In the table, 8 point defects in crystals that contain germanium appear with their density of states near the Fermi level and change in volume per atom. Each value was calculated with PBEsol in VASP.

```json
[
  {"crystal": "GeSb2Te4", "crystal structure": "R-3m", "defect": "Cd-doped, cell of 28 atoms", "DOS within 0.4 eV of the Fermi level (states/eV per atom)": 0.43, "change in volume (%)": -0.64},
  {"crystal": "Ru2SiGe", "crystal structure": "P4/mmm", "defect": "Al-doped, cell of 32 atoms", "DOS within 0.4 eV of the Fermi level (states/eV per atom)": 0.19, "change in volume (%)": -0.26},
  {"crystal": "Ni3Ge", "crystal structure": "Cu3Au type", "defect": "25% Ga", "DOS within 0.4 eV of the Fermi level (states/eV per atom)": 0.86, "change in volume (%)": 0.04},
  {"crystal": "Si7Ge", "crystal structure": "R-3m", "defect": "25% As, +0.8% biaxial strain in the (0001) plane", "DOS within 0.4 eV of the Fermi level (states/eV per atom)": 0.45, "change in volume (%)": 0.22},
  {"crystal": "Co4SiGe", "crystal structure": "Pmc2_1", "defect": "6.25% Fe", "DOS within 0.4 eV of the Fermi level (states/eV per atom)": 1.03, "change in volume (%)": 0.34},
  {"crystal": "Ge5Sn7", "crystal structure": "Pmm2", "defect": "20% As", "DOS within 0.4 eV of the Fermi level (states/eV per atom)": 0.18, "change in volume (%)": 0.84},
  {"crystal": "Ti3NbSi2Ge2", "crystal structure": "Pmmm", "defect": "12.5% Sb", "DOS within 0.4 eV of the Fermi level (states/eV per atom)": 0.59, "change in volume (%)": 2.25},
  {"crystal": "MoGe2", "crystal structure": "Pnma", "defect": "12.5% Sb", "DOS within 0.4 eV of the Fermi level (states/eV per atom)": 0.23, "change in volume (%)": 3.68}
]
```

Knowing the change in volume per atom of a crystal in this set did not tell us much about its density of states near the Fermi level. The highest density of states near the Fermi level in the table belonged to Co4SiGe with 6.25% Fe, at 1.03 states/eV per atom, while Ge5Sn7 with 20% As had the lowest density of states near the Fermi level, at 0.18 states/eV per atom.